### Point defects in crystals that contain hafnium: maximum atomic spin moment and maximum gap near the Fermi level

The following values of maximum atomic spin moment and maximum gap near the Fermi level were obtained by calculation for 11 point defects in crystals that contain hafnium. All calculations used LDA as implemented in SIESTA. The structures used were those relaxed previously with PBEsol, a separate method.

| crystal | crystal structure | defect | max. spin moment of an atom (μB) | max. gap near the Fermi level (eV) |
|---|---|---|---|---|
| HfTiO4 | P2_1 | Ti vacancy, cell of 23 atoms | 0.908 | 2.43 |
| Ba2ZrHfO6 | P4/mmm | N-doped, cell of 30 atoms | 0.732 | 2.04 |
| ZrHfGe2O8 | I-4 | N-doped, cell of 24 atoms | 0.726 | 2.68 |
| HfSnO4 | Cmmm | Hf vacancy, cell of 23 atoms | 0.714 | 2.33 |
| HfTi3O8 | C222 | N-doped, cell of 36 atoms | 0.688 | 1.18 |
| Zr3HfO8 | P-42m | Zr vacancy (site 1 of 2), cell of 23 atoms | 0.652 | 3.07 |
| HfO2 | P4_2/nmc | Ta-doped, cell of 24 atoms | 0.634 | 3.92 |
| ZrHf3O8 | P-4m2 | Hf vacancy (site 2 of 2), cell of 47 atoms | 0.611 | 3.50 |
| Hf3Si3N8 | R3 | Hf vacancy, cell of 27 atoms | 0.520 | 2.05 |
| HfSiO4 | I4_1/amd | K-doped, cell of 48 atoms | 0.162 | 4.78 |
| HfSe2 | – | Se vacancy, sheet, cell of 35 atoms | 0.006 | 0.77 |

In this table the maximum atomic spin moment and the maximum gap near the Fermi level show no clear relation. Of all entries, the Ti vacancy in HfTiO4 has the largest maximum atomic spin moment (0.908 μB) and the Se vacancy in HfSe2 the smallest (0.006 μB).